For 11 copper interstitials, the maximum shift of a host atom and defect formation energy given here were calculated with SevenNet-l3i5, using SevenNet.

```
crystal	crystal structure	defect	max. shift of a host atom (Å)	defect formation energy (eV)
CeO2	fluorite	Cu interstitial, cell of 25 atoms	0.06	2.91
Ga2AsP	R3m	Cu interstitial, cell of 29 atoms	0.07	0.98
In5AsP4	R3m	Cu interstitial, cell of 31 atoms	0.08	1.01
BP	wurtzite	Cu interstitial, cell of 37 atoms	0.09	2.23
Si4SnC5	R3m	Cu interstitial, cell of 41 atoms	0.11	3.09
PtS	P4_2/mmc	Cu interstitial, −1% biaxial strain in the (001) plane, cell of 33 atoms	0.22	0.64
ZrHfTi2O8	I-4	Cu interstitial, cell of 25 atoms	0.27	3.79
CdO	rock salt	Cu interstitial, cell of 33 atoms	0.36	2.77
GaInCu2O4	P-3m1	Cu interstitial, cell of 33 atoms	0.37	2.07
GaCuHg2Te4	I-4	Cu interstitial, cell of 33 atoms	0.42	0.69
K2O	antifluorite	Cu interstitial, cell of 49 atoms	1.89	2.28
```

With 1.89 Å, the Cu interstitial in K2O shows the largest maximum shift of a host atom of the set, while the Cu interstitial in CeO2, with 0.06 Å, shows the smallest. No consistent relation between the defect formation energy and the maximum shift of a host atom can be seen in these data.

The defect energies are for neutral defects, with atoms exchanged with the pure elements.